# Effective hole mass and band gap across crystals that contain lanthanum

For 11 crystals that contain lanthanum, we calculated the effective hole mass and band gap with PBE, using GPAW, and collect the results here. The mean atomic mass column is taken from the formulas rather than computed.

| crystal | structure | hole mass (mₑ) | band gap (eV) | mean atomic mass (u) |
|---|---|---|---|---|
| LaLu2YO6 | Pm | 1.1 | 3.5 | 67 |
| La3ScCo4Te4 | P-43m | 1.7 | 0.4 | 101 |
| NaLaHf2S6 | Amm2 | 0.7 | 0.9 | 71 |
| La4S3N2 | Pnnm | 1.2 | 1.2 | 76 |
| LaFe2BiO6 | R3 | 2.9 | 0.9 | 56 |
| CaLaAlO4 | I4mm | 1.4 | 3.1 | 39 |
| KLaHf2O6 | Amm2 | 1.4 | 3.6 | 63 |
| NaLaZr2O6 | Cm | 1.5 | 3.5 | 44 |
| LaScAl2O6 | P4/mmm | 0.9 | 1.9 | 33 |
| La2InBiO6 | P-6m2 | 1.1 | 1.3 | 70 |
| LaScTiSnO6 | F-43m | 0.9 | 2.4 | 45 |

Comparing effective hole mass with band gap across the table reveals no clear pattern. In this set, the effective hole mass is largest for LaFe2BiO6 (2.9 mₑ) and smallest for NaLaHf2S6 (0.7 mₑ). Compared with measurement, band gaps from PBE are usually too small.